Covered here: 6 crystals that contain boron, each with its density and linear thermal expansion coefficient at 300 K as calculated by PBEsol in VASP.

```
crystal  structure  density (g/cm³)  linear thermal expansion at 300 K (×10⁻⁶/K)
Hf3TaB8     P6/mmm             11.7                                         5.04
Al5BN6        P31m              3.3                                         2.97
HfTa3B8     P6/mmm             12.2                                         5.92
ZrHf2B6       R-3m              9.6                                         4.67
ScTi2B6       R-3m              4.3                                         4.97
Al2BAs3       P3m1              4.0                                         4.49
```

Sorting by linear thermal expansion coefficient at 300 K shows a tendency: the larger the linear thermal expansion coefficient at 300 K, the higher the density, with some departures. ScTi2B6 and ZrHf2B6 run against this tendency: ScTi2B6 has the larger linear thermal expansion coefficient at 300 K of the two (4.97 ×10⁻⁶/K against 4.67 ×10⁻⁶/K), yet its density is lower (4.3 g/cm³ against 9.6 g/cm³).

For Hf3TaB8 and ScTi2B6, the linear thermal expansion coefficient at 300 K hardly differs (5.04 ×10⁻⁶/K against 4.97 ×10⁻⁶/K), while the density does (11.7 g/cm³ against 4.3 g/cm³). At 12.2 g/cm³, the density of HfTa3B8 is the highest listed. Al5BN6 sits at the other end with 3.3 g/cm³. Splitting the table, the 3 crystals that contain hafnium average 11.2 g/cm³ in density, while the others average 3.9 g/cm³.